# Crystals that contain tantalum: mean nearest-neighbour distance and density

For 9 crystals that contain tantalum, the mean nearest-neighbour distance and density were calculated at the PBEsol level using GPAW 26.7.0. The results are collected in the following table.

```
crystal,mean nearest-neighbour distance (Å),density (g/cm³)
Ca2ScTaO6 (P4/mmm),2.10,5.2
Y2TaNbO8 (P-4m2),2.01,5.5
K3Ta2NbO9 (P4/mmm),2.16,6.3
TaVO5 (P2/m),1.87,6.6
Ti4Ta2CrAlC4 (P-3m1),2.23,7.5
ZrTa2Ga9 (C2/m),2.68,9.4
TaCoRuMo (Pmmm),2.66,12.9
Ta2GaMo (Heusler),2.77,13.4
TaW2C3 (Amm2),2.20,15.2
```

At one end of the density range stands TaW2C3 with 15.2 g/cm³. At the other end stands Ca2ScTaO6 with 5.2 g/cm³. In general, the larger the mean nearest-neighbour distance, the higher the density, although the trend is not strict. The trend does not hold for every pair. ZrTa2Ga9 has the larger mean nearest-neighbour distance (2.68 Å against 2.20 Å), yet its density is lower than that of TaW2C3 (9.4 g/cm³ against 15.2 g/cm³). The mean density is 5.9 g/cm³ over the 4 crystals that contain oxygen and 11.7 g/cm³ over the rest.